17 crystals of space group I-4 with their Young's modulus and bulk modulus, calculated with PBEsol in VASP 6.6.1.

```
crystal	Young's modulus (GPa)	bulk modulus (GPa)
AlSbO4	29	17.3
SiSnS4	30	19.1
AlAsO4	41	21.6
NaSrLiGeS4	44	39.8
GaInAg2Se4	45	57.4
AlPO4	46	18.7
ZnAg2SiS4	57	73.8
GaInCu2Te4	61	53.1
BaW2PbO8	64	68.5
ZnInCdCuS4	69	72.8
AlNO4	69	51.2
BeMoO4	74	82.9
Ga5Sb4As	80	51.6
Mg2SiGeP4	82	72.2
Zn2GeSnAs4	89	64.0
Ga4InP5	120	80.4
Zr2SiGeO8	253	233.1
```

The highest Young's modulus belongs to Zr2SiGeO8 at 253 GPa, the lowest Young's modulus to AlSbO4 at 29 GPa. Where bulk modulus is higher, Young's modulus is mostly higher as well. ZnAg2SiS4 and Ga5Sb4As go against this. ZnAg2SiS4 has the higher bulk modulus (73.8 GPa against 51.6 GPa) but a lower Young's modulus (57 GPa against 80 GPa).